**Point defects in crystals that contain tantalum: defect formation energy and density of states near the Fermi level**

The table covers 8 point defects in crystals that contain tantalum. Its columns give the defect formation energy and density of states near the Fermi level, computed with optB88-vdW in CP2K 2026.2.

```
crystal     crystal structure                                                      defect  defect formation energy (eV)  DOS within 0.4 eV of the Fermi level (states/eV per atom)
TaWSe3S                  P3m1                          Se-on-S antisite, cell of 24 atoms                         0.595                                                      0.361
TaWMoS6                     –  S vacancy (next to 1 Mo and 2 Ta), sheet, cell of 26 atoms                         3.410                                                      0.403
Ta2WMoS8                 Pmm2         S vacancy (next to 1 Mo and 2 Ta), cell of 23 atoms                         3.380                                                      0.409
TaWTeS3                  P3m1             W-on-S antisite (site 2 of 3), cell of 24 atoms                         4.541                                                      0.412
TaSn4S10                P-3m1                  Sn vacancy (site 2 of 2), cell of 44 atoms                         5.464                                                      0.423
TaMoSe2S2               P-6m2                                Se vacancy, cell of 23 atoms                         2.926                                                      0.478
Zr2HfTaSe8               P2/m                  Zr vacancy (site 1 of 2), cell of 23 atoms                         6.745                                                      0.579
HfTaSe4                 P-3m1                                Hf vacancy, cell of 23 atoms                         6.617                                                      0.626
```

Compare the defect formation energy with the density of states near the Fermi level. In most cases the crystal whose defect formation energy is higher also has the higher density of states near the Fermi level. The S vacancy in TaWMoS6 and the Se vacancy in TaMoSe2S2 break the pattern. With 3.410 eV against 2.926 eV, the S vacancy in TaWMoS6 has the higher defect formation energy. Its density of states near the Fermi level of 0.403 states/eV per atom is lower than the 0.478 states/eV per atom of the Se vacancy in TaMoSe2S2. 4 crystals in the table contain tungsten. Their mean defect formation energy is 2.982 eV. The rest average 5.438 eV. All defects here are neutral. Atoms are exchanged with the pure elements when computing their energies.